The table lists the maximum gap near the Fermi level and outward shift of the neighbours of 6 sodium vacancies, calculated with PBEsol in VASP.

```
crystal    crystal structure                                       defect  max. gap near the Fermi level (eV)  mean outward shift of neighbours (Å)
Na6LiAgS4               C2/m   Na vacancy (4-fold site), cell of 23 atoms                                 2.3                                 0.276
NaRhO2                  R-3m                 Na vacancy, cell of 27 atoms                                 1.2                                 0.042
NaTaN2                  R-3m                 Na vacancy, cell of 27 atoms                                 1.4                                 0.026
NaCdP                 P6_3mc                 Na vacancy, cell of 23 atoms                                 0.2                                −0.041
NaZnAs                P4/nmm                 Na vacancy, cell of 23 atoms                                 0.5                                −0.047
Na3Sb               P6_3/mmc  Na vacancy (11-fold site), cell of 23 atoms                                 0.5                                −0.115
```

Of all entries, the outward shift of the neighbours is largest for the Na vacancy in Na6LiAgS4, at 0.276 Å, and smallest for the Na vacancy in Na3Sb, at −0.115 Å. A larger maximum gap near the Fermi level mostly goes with a larger outward shift of the neighbours. The Na vacancy in Na3Sb and the Na vacancy in NaCdP do not follow this: the Na vacancy in Na3Sb has the larger maximum gap near the Fermi level (0.5 eV against 0.2 eV), but its outward shift of the neighbours is smaller (−0.115 Å against −0.041 Å).